The band gap and maximum zone-centre phonon frequency without LO shift given here for 14 crystals that contain strontium are calculated values (PBEsol, the unnamed code). Measured band gaps are generally larger than those calculated with PBEsol.

```
crystal    structure  band gap (eV)  max. phonon at Γ, no LO shift (cm⁻¹)
SrRu2O6        P-31m          0.000                                   652
Sr2TaBiO6       Pmm2          1.762                                   776
Sr2ScNbO6       C2/c          3.040                                   808
SrCd4         I4/mmm          0.000                                   153
Sr2Au2AsP      P-6m2          0.000                                   200
Sr3SeS2        P-3m1          2.113                                   254
SrCdGe         P-6m2          0.000                                   196
BaSrTe2         R-3m          1.467                                   134
Sr2ZrTiO6       Amm2          2.838                                   768
Sr2TiGeO6      P-3m1          2.426                                   674
SrPtSb         P-6m2          0.000                                   192
SrTiO3           R3c          2.129                                   823
SrCaO4          I422          2.633                                   875
SrCuN       P6_3/mmc          0.000                                   277
```

The band gap tends to increase with the maximum zone-centre phonon frequency without LO shift: crystals whose maximum zone-centre phonon frequency without LO shift is higher mostly have a larger band gap. One deviation concerns SrRu2O6 and BaSrTe2: with 652 cm⁻¹ against 134 cm⁻¹, SrRu2O6 has the higher maximum zone-centre phonon frequency without LO shift, yet its band gap, 0.000 eV, is smaller than the 1.467 eV of BaSrTe2. Likewise, the maximum zone-centre phonon frequency without LO shift of SrTiO3 (823 cm⁻¹) is higher than that of Sr2ZrTiO6 (768 cm⁻¹), while the band gap of SrTiO3 (2.129 eV) is smaller than that of Sr2ZrTiO6 (2.838 eV). A mean maximum zone-centre phonon frequency without LO shift of 768 cm⁻¹ is found for the 7 crystals that contain oxygen, and one of 201 cm⁻¹ for the rest. Of the crystals in the table, SrCaO4 has the highest maximum zone-centre phonon frequency without LO shift (875 cm⁻¹) and BaSrTe2 the lowest maximum zone-centre phonon frequency without LO shift (134 cm⁻¹).